### Calculated c-axis product of resistivity and mean free path, basal-plane Drude plasma energy, mean nearest-neighbour distance and Poisson's ratio of crystals of space group P4/mmm

Listed below are 8 crystals of space group P4/mmm together with their c-axis product of resistivity and mean free path, basal-plane Drude plasma energy, mean nearest-neighbour distance and Poisson's ratio. All values were calculated with PBEsol using VASP.

```
crystal	c-axis product of resistivity and mean free path (×10⁻¹⁶ Ω m²)	basal-plane Drude plasma energy (eV)	mean nearest-neighbour distance (Å)	Poisson's ratio
ZrTaC2	9.3	6.24	2.265	0.2095
TiTaSi2	11.4	4.35	2.533	0.3488
Cu2AgRh	8.2	5.87	2.579	0.3879
TaCo2Ag	52.8	2.86	2.591	0.2983
TaCo2Ir	8.4	4.32	2.611	0.2672
NiPt2Re	5.2	6.12	2.683	0.3419
TaNbRu2	7.3	5.87	2.698	0.3461
TiNb3	5.3	7.43	2.809	0.4489
```

The largest mean nearest-neighbour distance in the table is found for TiNb3 (2.809 Å), the smallest for ZrTaC2 (2.265 Å). Crystals with a larger c-axis product of resistivity and mean free path tend to have a smaller mean nearest-neighbour distance. TaCo2Ag and ZrTaC2 go against this. Although the c-axis product of resistivity and mean free path of TaCo2Ag (52.8 ×10⁻¹⁶ Ω m²) is larger than that of ZrTaC2 (9.3 ×10⁻¹⁶ Ω m²), a larger mean nearest-neighbour distance is obtained for TaCo2Ag: 2.591 Å against 2.265 Å.